Calculated defect formation energy, maximum shift of a host atom, outward shift of the neighbours and gap between filled and empty levels for point defects in crystals that contain zinc

The table below lists the defect formation energy, maximum shift of a host atom, outward shift of the neighbours and gap between filled and empty levels of 7 point defects in crystals that contain zinc, all calculated with rev-vdW-DF2 in VASP.

| crystal | crystal structure | defect | defect formation energy (eV) | max. shift of a host atom (Å) | mean outward shift of neighbours (Å) | gap between filled and empty levels (eV) |
|---|---|---|---|---|---|---|
| Zn3CdCl8 | R-3m | Cd-on-Zn antisite, cell of 24 atoms | 0.1 | 0.1 | 0.125 | 3.68 |
| ZnCdH4O4 | P2/m | O vacancy (3-fold site), cell of 29 atoms | 3.2 | 1.1 | -0.893 | 2.73 |
| ZnCdHgS3 | C2 | S vacancy (site 4 of 4), cell of 23 atoms | 2.4 | 1.1 | -0.155 | 0.84 |
| ZnSnSeS | R3m | Se vacancy, cell of 27 atoms | 1.9 | 0.3 | -0.243 | 0.42 |
| Zn3GeO4 | R3m | Ge vacancy, cell of 31 atoms | 0.2 | 0.5 | 0.213 | 0.30 |
| ZnPbS2 | P6_3mc | Pb-on-S antisite (4-fold site), cell of 32 atoms | 2.8 | 0.4 | 0.328 | 0.00 |
| ZnIn2S4 | R3m | Zn-on-In antisite (4-fold site), cell of 28 atoms | -0.1 | 0.2 | -0.141 | 0.00 |

3 of the crystals contain cadmium. Their maximum shift of a host atom averages 0.8 Å, while the others come to 0.3 Å. Maximum shift of a host atom and defect formation energy tend to move together here. The crystals with a larger maximum shift of a host atom mostly show a higher defect formation energy. The S vacancy in ZnCdHgS3 and the Pb-on-S antisite in ZnPbS2 go against this. The S vacancy in ZnCdHgS3 has the larger maximum shift of a host atom of the two (1.1 Å against 0.4 Å), yet its defect formation energy is lower: 2.4 eV against 2.8 eV.

Note on the defects: they are neutral, and atoms are exchanged with the pure elements in the energies.